## Log entry: minimum optical phonon frequency and maximum zone-centre phonon frequency without LO shift of crystals of space group Cmmm

The numbers in this table are calculated, not measured: minimum optical phonon frequency and maximum zone-centre phonon frequency without LO shift for 9 crystals of space group Cmmm, from PET-OMat-S runs in UPET. The column for mean atomic mass is just taken from the formula, no calculation involved.

```
crystal     min. optical phonon at Γ (cm⁻¹)  mean atomic mass (u)  max. phonon at Γ, no LO shift (cm⁻¹)
TaV4CrO12                               −25                    35                                   829
TiWN                                   −118                    82                                   711
TiMoN                                   −80                    53                                   678
TiCrN                                    99                    38                                   656
NbAl3                                   117                    43                                   357
ZrTi2Si2Ge                              −64                    53                                   355
LaAl2Co                                  55                    63                                   352
Co2NiPt3                                 91                   127                                   224
FeNiPdPt                                 65                   104                                   220
```

TaV4CrO12 comes out with the highest maximum zone-centre phonon frequency without LO shift, 829 cm⁻¹. The lowest maximum zone-centre phonon frequency without LO shift belongs to FeNiPdPt, at 220 cm⁻¹. Roughly speaking, maximum zone-centre phonon frequency without LO shift runs against mean atomic mass: a higher mean atomic mass mostly goes with a lower maximum zone-centre phonon frequency without LO shift.

Not every pair follows it. For TiWN the mean atomic mass is 82 u and for NbAl3 it is 43 u, but the maximum zone-centre phonon frequency without LO shift of TiWN (711 cm⁻¹) is higher than that of NbAl3 (357 cm⁻¹). Swapping one element for the next one down its group raises the maximum zone-centre phonon frequency without LO shift each time: TiCrN 656 cm⁻¹, TiMoN 678 cm⁻¹, TiWN 711 cm⁻¹. Among the crystals, 3 contain nitrogen. Their mean maximum zone-centre phonon frequency without LO shift is 682 cm⁻¹, against 390 cm⁻¹ for the remaining ones.

The table gives the phonon frequencies. Keep in mind that a negative number here is an imaginary frequency, which means the structure is unstable in this form.